### Computed Fermi velocity, density of states near the Fermi level and volume per atom for crystals of space group P4/mmm

Using the unnamed code and r2SCAN, we obtained the Fermi velocity, density of states near the Fermi level and volume per atom of 7 crystals of space group P4/mmm, listed in the table that follows. The mean atomic mass is not produced by the calculations but is fixed by the formula.

| crystal | mean atomic mass (u) | mean Fermi velocity (×10⁵ m/s) | DOS within 0.2 eV of the Fermi level (states/eV per atom) | volume per atom (Å³) |
|---|---|---|---|---|
| InAu | 155.89 | 13.30 | 0.261 | 20.72 |
| ZrGeN2 | 47.97 | 7.01 | 0.367 | 12.07 |
| TaAl3 | 65.47 | 6.47 | 0.371 | 16.43 |
| Sc2AlGa | 46.65 | 4.30 | 0.392 | 18.91 |
| SrLiO2 | 31.64 | 2.38 | 0.849 | 13.22 |
| Ta3W | 181.67 | 5.78 | 1.024 | 17.42 |
| TaNb3 | 114.92 | 5.01 | 1.434 | 18.03 |

The density of states near the Fermi level is highest for TaNb3 (1.434 states/eV per atom) and lowest for InAu (0.261 states/eV per atom). Crystals with a higher density of states near the Fermi level tend to have a lower Fermi velocity, though not necessarily without exceptions. Ta3W and Sc2AlGa run against this pattern. Ta3W has the higher density of states near the Fermi level (1.024 states/eV per atom vs. 0.392 states/eV per atom), and still its Fermi velocity, 5.78 ×10⁵ m/s, is higher than the 4.30 ×10⁵ m/s found for Sc2AlGa. The mean density of states near the Fermi level is 0.943 states/eV per atom among the 3 entries that contain tantalum and 0.467 states/eV per atom among those that do not.